### Results for films that contain cobalt: mean nearest-neighbour distance and surface energy

Below are the mean nearest-neighbour distance and surface energy of 13 films that contain cobalt. All values come from EAM calculations run in LAMMPS 22 Jul 2025.

\begin{tabular}{lrrrr}
\hline
crystal & crystal structure & film & mean nearest-neighbour distance (Å) & surface energy (J/m²) \\
\hline
Al2CoNi(100) & P2\_1 & 13.7 Å & 2.386 & 2.496 \\
FeCo(010) & P2\_1/m & 8.0 Å & 2.419 & 1.776 \\
Fe2CoPd(110) & P4/mmm & 3.8 Å & 2.461 & 1.755 \\
FeCoNi(11-20) & P3m1 & 6.1 Å & 2.462 & 2.029 \\
CoCu3(110) & Fm-3m & 6.1 Å & 2.469 & 1.590 \\
Fe3CoNiPd(010) & Cm & 3.6 Å & 2.488 & 1.749 \\
FeCoNiPt(110) & Pmm2 & 4.2 Å & 2.495 & 2.247 \\
CoCu(100) & C2/m & 16.2 Å & 2.499 & 1.708 \\
AlCoAgPt(110) & F-43m & 6.4 Å & 2.540 & 1.383 \\
TaCo3(0001) & R-3m & 16.7 Å & 2.543 & 2.035 \\
Ta2Co(101) & I4/mcm & 5.7 Å & 2.554 & 2.290 \\
Ti3Co2Mo(110) & Fmm2 & 6.4 Å & 2.566 & 1.780 \\
FeCoPd2(110) & Pmmm & 8.7 Å & 2.592 & 1.624 \\
\hline
\end{tabular}

Across the table, Al2CoNi(100) is at the top end of the surface energy range with 2.496 J/m², and AlCoAgPt(110) is at the bottom end with 1.383 J/m². Knowing the surface energy of a crystal here says little about its mean nearest-neighbour distance.